**Crystals that contain oxygen compared by elastic constant C11, shear modulus, mean nearest-neighbour distance and Debye temperature**

The table lists elastic constant C11, shear modulus, mean nearest-neighbour distance and Debye temperature for 19 crystals that contain oxygen. All values were calculated with PET-OMat-S in UPET.

| crystal | structure | C11 (GPa) | shear modulus (GPa) | mean nearest-neighbour distance (Å) | elastic Debye temperature (K) |
|---|---|---|---|---|---|
| SnO2 | R32 | 29 | 8.90 | 1.96 | 189 |
| CdCu2O3 | P3m1 | 143 | 14.93 | 2.00 | 226 |
| CdCuO2 | P3m1 | 117 | 15.32 | 2.05 | 222 |
| Na2O | Pn-3m | 35 | 16.76 | 2.19 | 385 |
| CaCdO2 | P-4m2 | 124 | 19.47 | 2.25 | 273 |
| BaHfTi2O6 | P4/mmm | 270 | 27.95 | 2.09 | 295 |
| CdMoSnO6 | P312 | 219 | 36.69 | 2.01 | 353 |
| Ru2O3 | R-3c | 276 | 54.23 | 2.05 | 403 |
| LiCo2O4 | spinel | 179 | 56.27 | 1.91 | 540 |
| VIn3O6 | R3 | 263 | 58.94 | 2.10 | 433 |
| Mg2TiO4 | spinel | 227 | 71.72 | 1.93 | 678 |
| ZnCr4CoO8 | F-43m | 253 | 81.15 | 2.01 | 603 |
| CsYSn2O6 | P4/mmm | 242 | 81.22 | 2.22 | 482 |
| Mg3Zn2O5 | R-3m | 289 | 81.26 | 2.13 | 638 |
| Ba2TaMnO6 | P4/mmm | 289 | 81.96 | 2.17 | 462 |
| Ba2TiSnO6 | P4mm | 271 | 82.40 | 2.16 | 493 |
| Hf3WO8 | P-4m2 | 388 | 96.32 | 2.10 | 448 |
| HfO2 | fluorite | 559 | 116.30 | 2.20 | 494 |
| Li2TaAsO6 | R3 | 282 | 118.17 | 1.90 | 671 |

Shear modulus and elastic constant C11 go together, as a rule. A higher shear modulus mostly comes with a higher elastic constant C11. One exception is CsYSn2O6. Its shear modulus is higher than that of Ru2O3, 81.22 GPa against 54.23 GPa. Yet its elastic constant C11 is lower, 242 GPa against 276 GPa.